This table holds calculated effective hole mass and effective electron mass for 8 sheets that contain zirconium. The method is r2SCAN, and the program is GPAW 26.7.0.

\begin{tabular}{lrr}
\hline
crystal & hole mass (mₑ) & electron mass (mₑ) \\
\hline
ZrTe2I2 & 2.0 & 1.32 \\
ZrPt2Se2S4 & 2.2 & 0.89 \\
Zr2PtSe2S4 & 0.4 & 0.84 \\
ZrHfS4 & 0.3 & 0.57 \\
ZrS2 & 0.3 & 0.53 \\
ZrPtSe3S & 0.4 & 0.52 \\
ZrSn2Se3S3 & 0.3 & 0.39 \\
ZrHf3Se5S3 & 0.2 & 0.37 \\
\hline
\end{tabular}

- The effective hole mass ranges from 0.2 mₑ for ZrHf3Se5S3 up to 2.2 mₑ for ZrPt2Se2S4.
- Crystals with a larger effective electron mass mostly have a larger effective hole mass too.
- Compare ZrHfS4 and ZrPtSe3S. The effective electron mass of ZrHfS4 is larger, 0.57 mₑ against 0.52 mₑ, but its effective hole mass is smaller: 0.3 mₑ against 0.4 mₑ.